Listed below are 7 single layers that contain fluorine with their electron affinity and minimum direct gap. All values were computed with PBE using VASP 6.6.1.

```
crystal    electron affinity (eV)  minimum direct gap (eV)
TiSnF8                        6.8                      3.9
CuAuO4F2                      5.9                      1.1
CdF2                          5.0                      3.8
ZnCdF4                        4.9                      3.9
ZrSnF6                        2.0                      4.9
H3OF                          1.8                      7.1
BaSn2PbF8                     1.6                      4.4
```

Crystals with a larger minimum direct gap tend to have a smaller electron affinity. The trend does not hold for TiSnF8 relative to CdF2: minimum direct gap 3.9 eV against 3.8 eV, electron affinity 6.8 eV against 5.0 eV. The crystal with the larger minimum direct gap thus has the larger electron affinity.